### Crystals that contain tungsten compared by elastic constant C33, Poisson's ratio and elastic constant C44

Listed here are 11 crystals that contain tungsten with their elastic constant C33, Poisson's ratio and elastic constant C44, all calculated at the MACE-MPA-0 level using MACE.

```
crystal,structure,C33 (GPa),Poisson's ratio,C44 (GPa)
TaW5N6,P3m1,192.2,0.3752,49.5
TaWSi2Ge2,P4/mmm,364.5,0.2320,112.0
SrNiWAs2,I-4m2,91.0,0.3531,17.6
ZrHfWN3,P3m1,351.9,0.3349,127.8
VWC2,P-4m2,222.6,0.4292,19.0
Hf5WN6,P4/mmm,519.2,0.3313,75.6
ReWS6,P4/m,221.0,0.3714,7.9
Fe3Co3PtW,P-4m2,272.9,0.3186,121.5
TaWMoN3,R3,809.7,0.3129,175.8
TiNbWC3,P3m1,489.1,0.2776,205.9
HfAlWC,R3m,329.8,0.3181,61.9
```

Of these crystals, VWC2 has the highest Poisson's ratio, at 0.4292, whilst TaWSi2Ge2 has the lowest Poisson's ratio, at 0.2320. On the whole, the Poisson's ratio is lower where the elastic constant C33 is higher. The tendency does not hold for VWC2 against SrNiWAs2: the elastic constant C33 is higher for VWC2 (222.6 GPa against 91.0 GPa), whereas its Poisson's ratio is higher (0.4292 against 0.3531).